Maximum atomic spin moment and band gap of crystals that contain fluorine

This table lists 9 crystals that contain fluorine. For each one it gives the maximum atomic spin moment and band gap. All values were calculated with LAK in VASP. Before these runs, the structures had already been relaxed, using PBE.

| crystal | max. spin moment of an atom (μB) | band gap (eV) |
|---|---|---|
| MgMnF4 (Cmmm) | 4.6 | 3.21 |
| Li3CuF6 (Pna2_1) | 1.2 | 2.17 |
| Li3CuF6 (R-3) | 1.2 | 1.94 |
| MgCoF4 (Cmmm) | 2.8 | 1.88 |
| CoNiF4 (Cmmm) | 2.8 | 1.87 |
| KTl2MoF6 (Fm-3m) | 2.6 | 1.19 |
| VWCl2F6 (Fm-3m) | 2.7 | 0.33 |
| VCrCl2F6 (Fm-3m) | 2.4 | 0.00 |
| TiVCl2F6 (Fm-3m) | 2.2 | 0.00 |

In this set of crystals, the band gap and the maximum atomic spin moment don't show a clear connection.